For 16 crystals that contain platinum, the longitudinal speed of sound, minimum optical phonon frequency, bulk modulus and transverse speed of sound were calculated with EAM using LAMMPS. The results are tabulated below.

```
crystal,longitudinal speed of sound (km/s),min. optical phonon at Γ (cm⁻¹),bulk modulus (GPa),transverse speed of sound (km/s)
AlAgPt2W12 (P2/m),5.2,88,293.3,2.77
FeNi6Pt (Cmcm),5.0,81,190.0,2.54
CoPd2Pt (Cm),4.9,96,244.8,2.22
Fe2Co7Pt (P3m1),4.9,35,174.1,2.24
Co3NiPdPt (Pmm2),4.7,66,191.2,2.18
Fe3Pd2Pt (P4/mmm),4.6,71,184.5,2.16
FeNi4Pd2Pt (P4mm),4.6,106,173.8,2.20
CoNi2Pt (Pmmm),4.6,90,196.2,2.15
CoNi2Pt (P4mm),4.5,104,184.4,2.15
Ni2PdPt (C2/m),4.5,104,197.3,2.05
Fe2CoNi3Pt2 (Pmmm),4.5,88,188.3,2.03
MgPd2Pt5 (I4/mmm),4.3,70,235.4,1.81
Fe3Ni5Pt4 (Pmmm),4.3,67,192.9,1.94
CoNiPt2 (Cmmm),4.3,45,223.8,1.92
FePt (P4/mmm),4.2,161,213.9,1.90
CoCu2Pt (P4mm),4.1,101,149.6,1.97
```

The bulk modulus and the transverse speed of sound showed no evident connection across these crystals. With an almost equal bulk modulus, at 190.0 GPa and 188.3 GPa, FeNi6Pt and Fe2CoNi3Pt2 still differed in the transverse speed of sound, at 2.54 km/s and 2.03 km/s.